Below, 12 crystals of four elements are compared by their formation energy and volume per atom, each calculated with PBE as implemented in VASP.

| crystal | structure | formation energy (eV/atom) | volume per atom (Å³) |
|---|---|---|---|
| Sr3Hf3Al2C2 | P-4m2 | 0.10 | 22.85 |
| La2AlAgAu4 | R-3m | -0.63 | 22.70 |
| Al3GaAsP3 | Cm | -0.54 | 21.51 |
| Lu3InPt3Sn2 | Amm2 | -1.00 | 21.25 |
| Dy7InCo4Ge12 | P4/m | -0.68 | 18.87 |
| RbInSiO4 | P6_3 | -2.16 | 17.97 |
| Dy2Ni2SiGe2 | Cmcm | -0.77 | 17.24 |
| KNaPd4O6 | R3m | -0.80 | 16.35 |
| BaSr2Zr3O9 | P-3m1 | -3.29 | 14.74 |
| Mn2Ni4HgGe | R-3m | -0.08 | 13.13 |
| ErV4Cr4Fe4 | I4/mmm | 0.00 | 13.05 |
| Sc3CoBC3 | Cm | -0.48 | 11.56 |

For these crystals, the volume per atom and the formation energy appear to vary independently of each other. The 3 crystals that contain oxygen have a mean formation energy of -2.08 eV/atom, compared with -0.45 eV/atom for the rest. The highest formation energy in the table belongs to Sr3Hf3Al2C2 (0.10 eV/atom), and the lowest to BaSr2Zr3O9 (-3.29 eV/atom).

PBE usually gives volumes slightly larger than measured ones, and so densities that are slightly too low.